For 11 crystals of space group P4/mbm, the electron mean free path at 300 K, density of states near the Fermi level and lattice parameter a were calculated with PBEsol, using the unnamed code. The results are given in the following table.

| crystal | electron mean free path at 300 K (nm) | DOS within 0.2 eV of the Fermi level (states/eV per atom) | a (Å) |
|---|---|---|---|
| Zr2TiSi2 | 3.64 | 1.0 | 6.8163 |
| Mo3B2 | 4.80 | 0.5 | 5.9844 |
| Ti2VSi2 | 7.97 | 0.5 | 6.4300 |
| Zr2WSi2 | 9.85 | 0.3 | 6.6669 |
| Ti2TaSi2 | 11.05 | 0.4 | 6.6624 |
| TiTa2Si2 | 12.54 | 0.3 | 6.6029 |
| Zr2TaSi2 | 13.86 | 0.4 | 6.8259 |
| Zr2NbSi2 | 14.43 | 0.4 | 6.8410 |
| V3B2 | 15.75 | 0.4 | 5.6770 |
| Nb3B2 | 17.56 | 0.3 | 6.1684 |
| Ta3B2 | 17.97 | 0.3 | 6.1557 |

The electron mean free path at 300 K was longest for Ta3B2, at 17.97 nm, and shortest for Zr2TiSi2, at 3.64 nm. In most cases, a higher density of states near the Fermi level was accompanied by a shorter electron mean free path at 300 K. A comparison of Zr2NbSi2 and Zr2WSi2 gave a contrary result: Zr2NbSi2 had a higher density of states near the Fermi level (0.4 states/eV per atom, against 0.3 states/eV per atom for Zr2WSi2), but its electron mean free path at 300 K was longer (14.43 nm, against 9.85 nm).